# Computed distance to the site's neighbours and change in volume per atom for lutetium-doped crystals

All values in the table were calculated with PBEsol in the unnamed code and give the distance to the site's neighbours and change in volume per atom of 9 lutetium-doped crystals.

| crystal | crystal structure | defect | mean distance to neighbours (Å) | change in volume (%) |
|---|---|---|---|---|
| WO3 | P4/ncc | Lu-doped, cell of 32 atoms | 2.1021 | 6.49 |
| CdS | zinc blende | Lu-doped, cell of 32 atoms | 2.5429 | 1.71 |
| MoN | P6_3/mmc | Lu-doped, cell of 32 atoms | 2.2645 | 1.46 |
| Sr2ScBiO6 | R-3 | Lu-doped, cell of 40 atoms | 2.2715 | 0.74 |
| HfN | rock salt | Lu-doped, cell of 54 atoms | 2.2890 | 0.40 |
| YAlRu3Si | P-6m2 | Lu-doped, cell of 36 atoms | 3.2914 | -0.24 |
| Y3Ge5 | P-62c | Lu-doped, cell of 32 atoms | 3.0620 | -0.44 |
| CaMgZn4As4 | P2/m | Lu-doped, cell of 40 atoms | 2.8733 | -0.53 |
| ThIr2 | cubic Laves | Lu-doped, cell of 24 atoms | 3.1547 | -0.66 |

Where the change in volume per atom is larger, the distance to the site's neighbours is mostly smaller. One exception is Lu-doped CdS, whose change in volume per atom (1.71 %) is larger than that of Lu-doped Sr2ScBiO6 (0.74 %) while its distance to the site's neighbours (2.5429 Å) is larger than that of Lu-doped Sr2ScBiO6 (2.2715 Å). Lu-doped YAlRu3Si has the largest distance to the site's neighbours in the table (3.2914 Å), and Lu-doped WO3 has the smallest distance to the site's neighbours (2.1021 Å).